Films that contain oxygen compared by minimum direct gap and electron affinity

The following table collects calculated minimum direct gap and electron affinity for 8 films that contain oxygen. We obtain them with PBE in VASP. The crystal structures come from an earlier relaxation with PBEsol.

| crystal | crystal structure | film | minimum direct gap (eV) | electron affinity (eV) |
|---|---|---|---|---|
| SnO2(0001) | P3_221 | 6.3 Å | 1.54 | 6.3 |
| InHO2(100) | Pmn2_1 | 9.9 Å | 1.80 | 4.7 |
| Al2SiGeO7(010) | Cm | 7.8 Å | 2.98 | 4.5 |
| ZrTiO4(100) | Pmn2_1 | 5.8 Å | 4.10 | 3.4 |
| ZrO2(100) | P2_1/c | 15.2 Å | 3.48 | 3.8 |
| GeSnO4(010) | Cmmm | 6.6 Å | 1.37 | 6.3 |
| NbGaO4(010) | Cmmm | 6.7 Å | 2.93 | 4.3 |
| ZrHfO4(010) | – | 7 Å, O at the surface | 3.61 | 2.2 |

As a rule, the electron affinity is smaller where the minimum direct gap is larger. The tendency does not hold for Al2SiGeO7(010) and NbGaO4(010). Although Al2SiGeO7(010) has a larger minimum direct gap (2.98 eV against 2.93 eV), its electron affinity is larger than that of NbGaO4(010) (4.5 eV against 4.3 eV).